For 10 crystals that contain selenium I calculated the densities with r2SCAN, running the calculations in the unnamed code. The results are in the table that follows. The mean atomic mass is given by the formula and does not depend on the calculations.

```
crystal	structure	mean atomic mass (u)	density (g/cm³)
Pb2TeSe	P4/mmm	155.24	7.98
Cd2Hg2Te3Se	R3m	135.97	6.67
Ag2HgGeSe4	I-42m	100.61	6.28
InAgSeS	R3m	83.43	6.52
Zr3TiSe8	Pmm2	79.44	4.79
In4SeS3	Pm-3m	79.30	5.68
Zn2InCuSe4	I-42m	78.13	5.49
Zr4Se5S3	P1	71.33	5.27
Mg2TeSe	P4/mmm	63.80	4.50
NaLiSe2	P-6m2	46.97	3.45
```

On the whole, the mean atomic mass is higher where the density is higher, though not in every case. Compare Zn2InCuSe4 with Zr3TiSe8. Although Zn2InCuSe4 has the higher density, 5.49 g/cm³ against 4.79 g/cm³, its mean atomic mass of 78.13 u is lower than that of Zr3TiSe8, 79.44 u. The volume per atom explains why Zr3TiSe8 is less dense than Zn2InCuSe4 despite its heavier atoms. It is 27.57 Å³ for Zr3TiSe8 but only 23.64 Å³ for Zn2InCuSe4. The highest density in the table belongs to Pb2TeSe, at 7.98 g/cm³, and the lowest to NaLiSe2, at 3.45 g/cm³. Whether all of these crystals can be made is not something these calculations reveal, and some exist only on paper.